Computed density, Debye temperature, shear modulus and volume per atom in crystals of two elements

Here are the density, Debye temperature, shear modulus and volume per atom I got for 11 crystals of two elements. All values were calculated in VASP 6.6.1 with PBE.

```
crystal   structure  density (g/cm³)  elastic Debye temperature (K)  shear modulus (GPa)  volume per atom (Å³)
CuI        wurtzite             5.62                          178.9                14.94                 28.12
IrSb3          Im-3             8.95                          289.7                60.16                 25.86
Si7Ge         P-4m2             2.69                          570.9                61.18                 20.79
WSn2         P6_222            11.69                          290.3                65.79                 19.94
NbW            Cmmm            13.57                          313.3                79.00                 16.93
TaMo3         Fm-3m            11.93                          393.8               107.35                 16.31
OsP2           Pnnm             9.33                          547.2               156.93                 14.96
Fe3Sn    Cu3Au type             8.58                          363.6                59.23                 13.85
Mn3Pt    Cu3Au type            12.37                          538.3               174.05                 12.08
CoCu         P4/mmm             8.84                          361.5                52.47                 11.50
WN        NiAs type            16.04                          580.2               233.34                 10.24
```

There was a general tendency for a higher Debye temperature to go with a higher shear modulus. One exception was Si7Ge: its Debye temperature was higher than that of TaMo3 (570.9 K against 393.8 K), yet its shear modulus was lower (61.18 GPa against 107.35 GPa). Si7Ge and WN had nearly the same Debye temperature (570.9 K and 580.2 K) but clearly different shear modulus: 61.18 GPa against 233.34 GPa.